**Crystals that contain arsenic and their density of states near the Fermi level, density and volume per atom**

For 6 crystals that contain arsenic, the table gives density of states near the Fermi level, density and volume per atom. The values come from PBEsol+SOC calculations run in the unnamed plane-wave code.

```json
[
  {"crystal": "Sc2Al2As3N", "structure": "I4/mmm", "DOS within 0.2 eV of the Fermi level (states/eV per atom)": 0.167, "density (g/cm³)": 4.6, "volume per atom (Å³)": 17.1},
  {"crystal": "Sc2Ga2As3N", "structure": "I4/mmm", "DOS within 0.2 eV of the Fermi level (states/eV per atom)": 0.189, "density (g/cm³)": 5.6, "volume per atom (Å³)": 17.4},
  {"crystal": "Ni2SbAs", "structure": "P-6m2", "DOS within 0.2 eV of the Fermi level (states/eV per atom)": 0.528, "density (g/cm³)": 8.5, "volume per atom (Å³)": 15.4},
  {"crystal": "TlAs", "structure": "CsCl type", "DOS within 0.2 eV of the Fermi level (states/eV per atom)": 0.607, "density (g/cm³)": 10.1, "volume per atom (Å³)": 23.1},
  {"crystal": "BaPdAs", "structure": "P-6m2", "DOS within 0.2 eV of the Fermi level (states/eV per atom)": 0.669, "density (g/cm³)": 7.0, "volume per atom (Å³)": 25.3},
  {"crystal": "ThAs", "structure": "CsCl type", "DOS within 0.2 eV of the Fermi level (states/eV per atom)": 0.819, "density (g/cm³)": 10.9, "volume per atom (Å³)": 23.4}
]
```

- On the whole, volume per atom follows density of states near the Fermi level: where the density of states near the Fermi level is higher, the volume per atom tends to be larger.
- Compare Ni2SbAs with Sc2Al2As3N. Ni2SbAs has the higher density of states near the Fermi level, 0.528 states/eV per atom against 0.167 states/eV per atom, and still its volume per atom of 15.4 Å³ is smaller than the 17.1 Å³ of Sc2Al2As3N.
- Of all entries, BaPdAs has the largest volume per atom (25.3 Å³) and Ni2SbAs the smallest (15.4 Å³).